# Computed volume per atom, formation energy and density of states near the Fermi level of crystals that contain lithium

All 8 crystals that contain lithium in the table were run through CP2K with PBEsol to obtain their volume per atom, formation energy and density of states near the Fermi level.

| crystal | volume per atom (Å³) | formation energy (eV/atom) | DOS within 0.2 eV of the Fermi level (states/eV per atom) |
|---|---|---|---|
| Li4BiH4 (I4/m) | 10.9 | −0.19 | 0.191 |
| LiBiSe3 (R-3c) | 24.7 | −0.24 | 0.494 |
| LiHg (CsCl type) | 17.5 | −0.44 | 0.291 |
| LiAl (Fd-3m) | 16.0 | −0.18 | 0.176 |
| Sr2LiPt (R3m) | 32.0 | −0.43 | 0.640 |
| Li2MoGeSe6 (R-3) | 20.1 | −0.37 | 0.549 |
| LiInO2 (P4/mmm) | 10.4 | −1.41 | 0.097 |
| LiSb2 (Cmcm) | 24.7 | −0.18 | 0.355 |

At the top of the range sits Sr2LiPt, with a density of states near the Fermi level of 0.640 states/eV per atom. LiInO2 is at the bottom with 0.097 states/eV per atom. As a rule, though with exceptions, the density of states near the Fermi level is higher in crystals whose volume per atom is larger. Compared with Li2MoGeSe6, LiSb2 has a larger volume per atom, 24.7 Å³ against 20.1 Å³, and nevertheless a lower density of states near the Fermi level, 0.355 states/eV per atom against 0.549 states/eV per atom.